## Computed net spin moment per atom, mean nearest-neighbour distance and layer spacing for sheets that contain arsenic

Calculated values of the net spin moment per atom, mean nearest-neighbour distance and layer spacing for 6 sheets that contain arsenic are summarized below. The calculations used rev-vdW-DF2 as implemented in VASP.

| crystal | form | net moment per atom (μB) | mean nearest-neighbour distance (Å) | layer spacing (Å) |
|---|---|---|---|---|
| Fe2AsCl | 2 layers | 1.16 | 2.4255 | 6.06 |
| Fe2AsI | 4 layers | 1.15 | 2.4804 | 6.14 |
| Mn2As3P2Cl3 | 2 layers | 0.86 | 2.4087 | 5.43 |
| CrAsBr | 4 layers | 0.68 | 2.4798 | 5.73 |
| CrAsSe4 | 2 layers | 0.31 | 2.4834 | 5.74 |
| CoAs2PCl2 | 2 layers | 0.17 | 2.2309 | 6.64 |

The data give no clear sign that the net spin moment per atom depends on the layer spacing.